**Density, density of states near the Fermi level and volume per atom across crystals of space group P4/mmm**

Here we have 15 crystals of space group P4/mmm, and for each one the table lists the density, density of states near the Fermi level and volume per atom, all calculated with rMS-RPBEl in VASP 6.6.1.

```
crystal    density (g/cm³)  DOS within 0.2 eV of the Fermi level (states/eV per atom)  volume per atom (Å³)
TaMo2               12.721                                                      0.460                16.224
In4NiCu              7.960                                                      0.352                20.219
TaIr                19.755                                                      0.713                15.683
CaCuO2               4.607                                                      0.176                12.221
In4NiAg              7.976                                                      0.363                21.715
Al4Ni3Ru             6.491                                                      0.364                12.314
TiAlAg2              7.224                                                      0.543                16.698
SrCuO2               5.532                                                      0.179                13.746
TiAlCu2              6.104                                                      0.479                13.734
In4NiPd              8.306                                                      0.426                20.804
TaRh                15.158                                                      0.742                15.548
Al4Ni3Ag             6.286                                                      0.335                12.941
TaRuPb2O6            9.995                                                      0.228                13.165
WMo2                13.275                                                      0.513                15.667
FeNiPt2             15.685                                                      0.659                13.358
```

Most of the time, the crystal with the higher density of states near the Fermi level is also the one with the higher density. Not every pair fits. With 0.479 states/eV per atom, TiAlCu2 has a higher density of states near the Fermi level than TaRuPb2O6 (0.228 states/eV per atom), and still its density of 6.104 g/cm³ is lower than that of TaRuPb2O6, 9.995 g/cm³.